# Substitution energy and distance to the site's neighbours for aluminium-doped crystals that contain silicon

We start from a table of 12 aluminium-doped crystals that contain silicon. For each one it gives the substitution energy and distance to the site's neighbours, as calculated with PBEsol in the unnamed plane-wave code.

\begin{tabular}{lrrrr}
\hline
crystal & crystal structure & defect & substitution energy (eV) & mean distance to neighbours (Å) \\
\hline
CoNi3Si4 & Pm & Al-doped, +2\% biaxial strain in the (100) plane, cell of 32 atoms & 2.129 & 2.55 \\
Y5Si3 & P6\_3/mcm & Al-doped, cell of 32 atoms & 1.361 & 3.20 \\
Ca5Si3 & I4/mcm & Al-doped, cell of 32 atoms & 0.944 & 3.29 \\
W2Mo3Si3 & Ibam & Al-doped, cell of 32 atoms & 0.723 & 2.58 \\
ZrTiSi2Ge2 & C2 & Al-doped, cell of 36 atoms & 0.410 & 2.94 \\
Si2GeSnC2 & P3m1 & Al-doped, cell of 36 atoms & 0.112 & 1.96 \\
MnSi2O5 & C2/c & Al-doped, cell of 32 atoms & 0.075 & 1.75 \\
VMo4Si2Ge & I4/mcm & Al-doped, cell of 32 atoms & -0.166 & 2.60 \\
WSi2 & P6\_222 & Al-doped, cell of 27 atoms & -0.192 & 2.63 \\
NiPdSiGe & Pmn2\_1 & Al-doped, cell of 32 atoms & -0.509 & 2.57 \\
Si3As4 & P31c & Al-doped, cell of 28 atoms & -0.577 & 2.47 \\
Pt2SiGe & Pm & Al-doped, cell of 32 atoms & -1.209 & 2.66 \\
\hline
\end{tabular}

The distance to the site's neighbours ranges from 1.75 Å for Al-doped MnSi2O5 up to 3.29 Å for Al-doped Ca5Si3. If we sort the crystals by substitution energy, the distance to the site's neighbours goes up and down without a clear pattern. Each defect is neutral, and its energy is taken relative to the pure elements with which atoms are exchanged.